For 6 crystals that contain niobium, the table gives the shortest interatomic distance and volume per atom. These are calculated values, obtained with PBE in the unnamed code. Keep in mind that PBE typically overestimates volumes by a small amount, so the densities are slightly too low.

| crystal | structure | shortest distance (Å) | volume per atom (Å³) |
|---|---|---|---|
| NbRu | P2/m | 2.70 | 15.97 |
| NbP | CsCl type | 2.69 | 15.04 |
| NbSi2 | P6_222 | 2.58 | 14.74 |
| Nb2BS | P6_3/mmc | 2.27 | 14.22 |
| LaNbN3 | R3c | 2.01 | 13.67 |
| LiNbO3 | R3c | 1.88 | 10.90 |

In this table, NbRu has the largest volume per atom, at 15.97 Å³, and LiNbO3 the smallest, at 10.90 Å³. Every crystal has the same rank in shortest interatomic distance as in volume per atom.